A comparison of density, Poisson's ratio and longitudinal speed of sound in crystals of two elements

The table below lists the density, Poisson's ratio and longitudinal speed of sound of 10 crystals of two elements. All values were calculated with EAM in LAMMPS.

```
crystal  structure  density (g/cm³)  Poisson's ratio  longitudinal speed of sound (km/s)
Cu5Pt        P-3m1             11.7             0.36                               4.069
CoAg2    CdI2 type             10.0             0.34                               4.412
Ti3Ag5        Amm2              8.1             0.37                               4.412
AlAg         P-6m2              6.6             0.37                               4.421
NiPd         Fd-3m             10.4             0.36                               4.610
W6Mo          C2/m             17.9             0.28                               5.322
Al7Pt        Fm-3m              5.1             0.31                               5.616
WMo      CsCl type             14.6             0.30                               5.723
Ti3Mo        Fm-3m              5.8             0.33                               5.901
TiMo     CsCl type              7.3             0.29                               6.327
```

Crystals with a higher longitudinal speed of sound mostly have a lower Poisson's ratio, although this is a tendency and not a strict rule. An exception is Ti3Mo: its longitudinal speed of sound is higher than that of W6Mo (5.901 km/s against 5.322 km/s), yet its Poisson's ratio is higher (0.33 against 0.28). For the crystals that contain molybdenum, 4 in total, the mean Poisson's ratio is 0.30. For the rest it is 0.35.